**Crystals of space group Cmm2 that contain sulfur and their calculated lattice parameter a, lattice parameter b and band gap**

I ran PBE calculations in GPAW 26.7.0 for 6 crystals of space group Cmm2 that contain sulfur, and the table gives the resulting lattice parameter a, lattice parameter b and band gap.

| crystal | a (Å) | b (Å) | band gap (eV) |
|---|---|---|---|
| In8Te6SeS | 7.105 | 12.03 | 0.00 |
| Zn3CdSe2S2 | 8.042 | 8.08 | 1.18 |
| ZrHfTi2S8 | 8.496 | 8.50 | 0.15 |
| TaAg3Te2S2 | 8.536 | 9.25 | 1.36 |
| ZnCd3Te2S2 | 8.649 | 8.76 | 0.51 |
| Rb2K2SeS4 | 9.360 | 9.53 | 1.42 |

At the upper end of the lattice parameter a values is Rb2K2SeS4 with 9.360 Å. At the lower end is In8Te6SeS with 7.105 Å. There is a general tendency for the lattice parameter a to be larger in crystals whose band gap is larger, with some departures. Compare Zn3CdSe2S2 with ZrHfTi2S8. The band gap is 1.18 eV for Zn3CdSe2S2 and 0.15 eV for ZrHfTi2S8, so it is larger for Zn3CdSe2S2, yet the lattice parameter a of Zn3CdSe2S2, 8.042 Å, is smaller than the 8.496 Å of ZrHfTi2S8. It should be kept in mind that such calculations do not show whether every one of these crystals can be made. Some are known only as hypothetical structures.